**Calculated maximum atomic spin moment, degree of spin polarisation near the Fermi level and density of states near the Fermi level for crystals of three elements**

The rows hold 10 crystals of three elements. Their maximum atomic spin moment, degree of spin polarisation near the Fermi level and density of states near the Fermi level are calculated values, obtained with LDA in Quantum ESPRESSO. Before these calculations, each structure was relaxed with PBEsol.

```
crystal                   max. spin moment of an atom (μB)  degree of spin polarisation (%)  DOS within 0.2 eV of the Fermi level (states/eV per atom)
KFeF3 (cubic perovskite)                               3.4                            100.0                                                      0.741
Cs2CoS2 (Ibam)                                         2.1                             90.8                                                      0.696
FeCoNi2 (I-4m2)                                        2.5                             66.8                                                      1.028
Fe6CoNi (P4/mmm)                                       2.5                             38.8                                                      0.883
Fe2CoNi (R-3m)                                         2.2                             30.0                                                      1.405
ScMnO3 (P6_3/mmc)                                      2.9                             30.0                                                      0.139
LaMn2Ge2 (I4/mmm)                                      1.8                             14.7                                                      0.669
Sr2RhO4 (I4/mmm)                                       0.3                             13.0                                                      0.583
Co6RhRu (Pmm2)                                         1.7                              9.4                                                      1.137
CoRhRu2 (Pmm2)                                         0.9                              5.4                                                      1.180
```

Crystals with a higher degree of spin polarisation near the Fermi level tend to have a larger maximum atomic spin moment. Exceptions exist. Take Cs2CoS2: its degree of spin polarisation near the Fermi level, 90.8 %, is higher than that of ScMnO3, 30.0 %. Yet its maximum atomic spin moment, 2.1 μB, is smaller than that of ScMnO3, 2.9 μB.